Below are the minimum optical phonon frequency, elastic constant C33 and maximum zone-centre phonon frequency without LO shift of 8 crystals of space group P-6m2. They were calculated, not measured. The method was MACE-MPA-0, and the program was MACE.

| crystal | min. optical phonon at Γ (cm⁻¹) | C33 (GPa) | max. phonon at Γ, no LO shift (cm⁻¹) |
|---|---|---|---|
| LuZrHf2 | 44.73 | 135.1 | 101 |
| CoNiRu2 | 106.64 | 448.0 | 220 |
| NiPd2RuGe2 | 37.32 | 200.5 | 222 |
| Cr3Co3Ge2 | 76.24 | 337.9 | 279 |
| VCo2MoP4 | 126.34 | 339.0 | 354 |
| ScTaBO | 81.87 | 359.6 | 531 |
| HfNb5N6 | 82.35 | 565.3 | 612 |
| Zr2TaNbN4 | 98.40 | 537.7 | 623 |

No crystal in the table exceeds the elastic constant C33 of HfNb5N6, which is 565.3 GPa. None falls below that of LuZrHf2, which is 135.1 GPa. The table shows a tendency. A higher maximum zone-centre phonon frequency without LO shift usually comes with a higher elastic constant C33. An exception appears with Cr3Co3Ge2 and CoNiRu2. With 279 cm⁻¹, Cr3Co3Ge2 has the higher maximum zone-centre phonon frequency without LO shift, while CoNiRu2 has 220 cm⁻¹. The elastic constant C33 of Cr3Co3Ge2, 337.9 GPa, is lower than the 448.0 GPa of CoNiRu2. A similar maximum zone-centre phonon frequency without LO shift does not imply a similar elastic constant C33. CoNiRu2 has 220 cm⁻¹ and NiPd2RuGe2 has 222 cm⁻¹. The elastic constants C33 are 448.0 GPa and 200.5 GPa.

Limitation: the calculations say nothing about whether the crystals can be made. Some exist only on paper.